Comparison of density of states near the Fermi level and mean nearest-neighbour distance across films with (10-10) faces

For 9 films with (10-10) faces, the density of states near the Fermi level and mean nearest-neighbour distance were calculated with r2SCAN, using VASP 6.6.1, and the results are collected in the following table.

```
crystal          crystal structure    film  DOS within 0.2 eV of the Fermi level (states/eV per atom)  mean nearest-neighbour distance (Å)
Sc2Al(10-10)              P6_3/mmc  12.6 Å                                                        0.8                               2.8806
TaW6(10-10)                    R-3   6.8 Å                                                        0.8                               2.6470
Pd6Si2Ge(10-10)              P-62m  17.0 Å                                                        0.2                               2.4310
NiS(10-10)               NiAs type   5.9 Å                                                        0.5                               2.3007
NbMo2(10-10)                 P-3m1  15.5 Å                                                        0.7                               2.6626
Ta2NbP3(10-10)               P-62m   4.9 Å                                                        0.8                               2.5046
IrRu(10-10)                  P-3m1   4.7 Å                                                        1.0                               2.6064
PtTe(10-10)              NiAs type  11.0 Å                                                        0.5                               2.7748
PdTe(10-10)              NiAs type  10.8 Å                                                        0.5                               2.7586
```

No clear relation between the density of states near the Fermi level and the mean nearest-neighbour distance can be seen in this table.